The table below lists the density, mean nearest-neighbour distance and formation energy of 9 crystals of space group Pmmn that contain aluminium. All values were calculated with r2SCAN in VASP 6.6.1.

| crystal | density (g/cm³) | mean nearest-neighbour distance (Å) | formation energy (eV/atom) |
|---|---|---|---|
| RbAlF4 | 3.84 | 1.97 | −3.6795 |
| AlNi | 6.00 | 2.46 | −0.6253 |
| Al4CuIr | 6.16 | 2.51 | −0.5009 |
| AlCu3 | 7.49 | 2.55 | −0.2012 |
| AlInSe2 | 5.03 | 2.61 | −0.6583 |
| ScTaAlAs | 7.07 | 2.63 | −0.4217 |
| Al5Cu | 3.63 | 2.68 | 0.0190 |
| Li2Al3Ag3 | 5.48 | 2.73 | −0.1487 |
| TiAl2 | 3.44 | 2.80 | −0.2071 |

As a rule, though with some deviations, the crystals whose mean nearest-neighbour distance is larger are also those whose formation energy is higher. AlInSe2 and Al4CuIr do not follow the tendency. The mean nearest-neighbour distance is 2.61 Å for AlInSe2 and 2.51 Å for Al4CuIr, so larger for AlInSe2, while the formation energy of AlInSe2 (−0.6583 eV/atom) is lower than that of Al4CuIr (−0.5009 eV/atom).